**Calculated formation energy and volume per atom of crystals that contain selenium**

This table holds calculated formation energy and volume per atom for 16 crystals that contain selenium. The calculations used MACE-MPA-0 and were run in MACE.

```
crystal        structure  formation energy (eV/atom)  volume per atom (Å³)
Na4SeSO8            F222                      -1.733                  14.0
Th2P2SeS            P4mm                      -1.487                  22.1
Na10In2Se3S5          P1                      -1.019                  25.4
Mg5HgTe2Se3S          Cm                      -0.980                  29.4
HfSe2           fluorite                      -0.971                  23.5
ZnCd2SeS2           Imm2                      -0.683                  25.3
NbPtSe2S2           Imm2                      -0.578                  21.7
Pb2SeS            P2_1/m                      -0.558                  28.7
CdPbSe2             P3m1                      -0.497                  35.0
ZnNiSeS               Cm                      -0.416                  19.7
Ga4InAuSe8         F-43m                      -0.407                  23.9
ZnPd5Se           P4/mmm                      -0.312                  16.1
GeSnBi2Sb2Se8         P2                      -0.253                  29.4
Ge7Se5S2            R-3m                      -0.209                  22.0
Hg2TeSe            P-4m2                      -0.196                  34.1
Pt2TeSe           P4/mmm                      -0.120                  20.6
```

No clear link between the volume per atom and the formation energy is seen here. Th2P2SeS and NbPtSe2S2 are close in volume per atom (22.1 Å³, 21.7 Å³) but not in formation energy (-1.487 eV/atom, -0.578 eV/atom). CdPbSe2 and Na4SeSO8 mark the two ends of the volume per atom range. The value is 35.0 Å³ for CdPbSe2 and 14.0 Å³ for Na4SeSO8.